The table below lists the shear modulus and Poisson's ratio of 10 crystals that contain carbon, as calculated with PBE in Quantum ESPRESSO 7.5.

\begin{tabular}{lrrr}
\hline
crystal & structure & shear modulus (GPa) & Poisson's ratio \\
\hline
ZrSiC2 & P6\_3mc & 47.4 & 0.3626 \\
TaC & zinc blende & 81.5 & 0.3388 \\
TaRuC2 & P4/mmm & 116.4 & 0.3344 \\
SiCO4 & F-43m & 69.5 & 0.3279 \\
Zr4CN3 & Pm-3m & 159.4 & 0.2319 \\
SiSn3C4 & P-43m & 100.2 & 0.2157 \\
HfTiCN & P4/mmm & 189.6 & 0.2058 \\
Hf4C3N & Pm-3m & 191.6 & 0.1934 \\
Si4SnC5 & I-4m2 & 154.0 & 0.1830 \\
Si5PbC6 & P31m & 153.7 & 0.1788 \\
\hline
\end{tabular}

- In general, a higher shear modulus goes along with a lower Poisson's ratio in these crystals, with some exceptions.
- The comparison between HfTiCN and Si5PbC6 departs from this pattern, since HfTiCN has the higher shear modulus, 189.6 GPa against 153.7 GPa, while its Poisson's ratio is higher, 0.2058 against 0.1788.
- If the crystals that contain nitrogen are taken separately, their 3 values of shear modulus average 180.2 GPa, whereas the others average 103.2 GPa.